### Crystals of space group R3 that contain oxygen: calculated minimum direct gaps

Calculations with PBEsol0, run in VASP 6.6.1, gave the minimum direct gaps of 19 crystals of space group R3 that contain oxygen, which are listed in the table. Before these calculations, the structures were relaxed with PBEsol. The column for mean atomic mass was filled in from the formulas, not from the calculations.

| crystal | minimum direct gap (eV) | mean atomic mass (u) |
|---|---|---|
| ScAlIn2O6 | 4.840 | 39.8 |
| ScIn3O6 | 4.438 | 48.5 |
| Li2TaNbO6 | 5.740 | 38.4 |
| YGa2InO6 | 4.991 | 43.9 |
| AlGa2InO6 | 5.295 | 37.7 |
| ScGaIn2O6 | 4.824 | 44.0 |
| Cd2GeSnO6 | 3.222 | 51.2 |
| Mg2HfTiO6 | 6.241 | 37.1 |
| ScGa2InO6 | 5.332 | 39.5 |
| NaLiNb2O6 | 5.301 | 31.2 |
| Mg2TiSiO6 | 6.029 | 22.1 |
| AlIn3O6 | 4.114 | 46.7 |
| KLiNb2O6 | 4.832 | 32.8 |
| ScAl2BiO6 | 4.791 | 40.4 |
| Y3ScO6 | 6.930 | 40.8 |
| Mg2TiGeO6 | 5.719 | 26.5 |
| Mg2ZrTiO6 | 6.329 | 28.4 |
| Zn2GeSnO6 | 3.932 | 41.8 |
| AlBi3O6 | 4.058 | 75.0 |

The minimum direct gap and the mean atomic mass mostly ran in opposite directions: crystals with a larger minimum direct gap generally showed a lower mean atomic mass. The tendency did not hold for Y3ScO6 and NaLiNb2O6. Although the minimum direct gap of Y3ScO6 was larger (6.930 eV, compared with 5.301 eV), its mean atomic mass came out higher (40.8 u, compared with 31.2 u). Another exception was found for ScGa2InO6 and KLiNb2O6. Although the minimum direct gap of ScGa2InO6 was larger (5.332 eV, compared with 4.832 eV for KLiNb2O6), its mean atomic mass of 39.5 u was higher than the 32.8 u of KLiNb2O6. Although their minimum direct gap was almost equal, at 4.114 eV for AlIn3O6 and 4.058 eV for AlBi3O6, the mean atomic mass differed clearly, with 46.7 u for AlIn3O6 and 75.0 u for AlBi3O6.